Computed Young's modulus and bulk modulus across crystals of space group Cmc2_1

This entry collects 14 crystals of space group Cmc2_1. For each one, the Young's modulus and bulk modulus were calculated with MACE-MPA-0, and the runs were done in MACE.

| crystal | Young's modulus (GPa) | bulk modulus (GPa) |
|---|---|---|
| Cs2TeSe2 | 14.77 | 11.4 |
| Ba2CaAs2 | 36.42 | 28.8 |
| MgZnCdTeSe2 | 47.24 | 43.8 |
| Ge2N2O | 125.59 | 81.4 |
| Zn3TeO2 | 73.43 | 82.5 |
| MgZnCd2O4 | 76.91 | 102.3 |
| Si2N2O | 225.35 | 127.9 |
| Ge3N2O3 | 176.68 | 145.3 |
| MoAsP | 228.93 | 151.9 |
| ZrHf3Si4 | 255.93 | 157.4 |
| Mg3Ge2O7 | 231.63 | 166.0 |
| Si3N2O3 | 265.66 | 234.4 |
| ZrMo2N3 | 316.32 | 283.2 |
| VMo2N3 | 406.65 | 345.6 |

Crystals with a higher Young's modulus tend to have a higher bulk modulus as well, though the trend has exceptions. A case that breaks the pattern is Ge2N2O. Its Young's modulus of 125.59 GPa is higher than the 73.43 GPa of Zn3TeO2, and yet its bulk modulus, at 81.4 GPa, is lower than the 82.5 GPa of Zn3TeO2. Of all entries, VMo2N3 has the highest bulk modulus (345.6 GPa) and Cs2TeSe2 has the lowest bulk modulus (11.4 GPa).